Table of band gaps across crystals of space group Imm2

Using LDA in VASP, we computed the band gaps of 6 crystals of space group Imm2. The table summarizes what came out. Keep in mind that the geometries come from an earlier relaxation with r2SCAN. Note for newcomers: the mean atomic mass column comes from the chemical formula, not from the calculations.

| crystal | mean atomic mass (u) | band gap (eV) |
|---|---|---|
| LuYIn2O6 | 59 | 1.965 |
| ZrHfTi2NbN5 | 53 | 0.000 |
| Hf2SiGeO8 | 49 | 2.386 |
| AlGaCu2O4 | 36 | 1.518 |
| Zr2SiGeO8 | 34 | 2.262 |
| Ti2SiGeO8 | 27 | 1.294 |

Of the crystals listed, Hf2SiGeO8 has the largest band gap (2.386 eV) and ZrHfTi2NbN5 has the smallest band gap (0.000 eV). Comparing the mean atomic mass column with the band gap column, we find no clear pattern between the two. A clean group trend appears in Ti2SiGeO8 1.294 eV, Zr2SiGeO8 2.262 eV, Hf2SiGeO8 2.386 eV: as one element moves down its group, the band gap rises step by step. Expect band gaps from LDA to be smaller than measured values in most cases.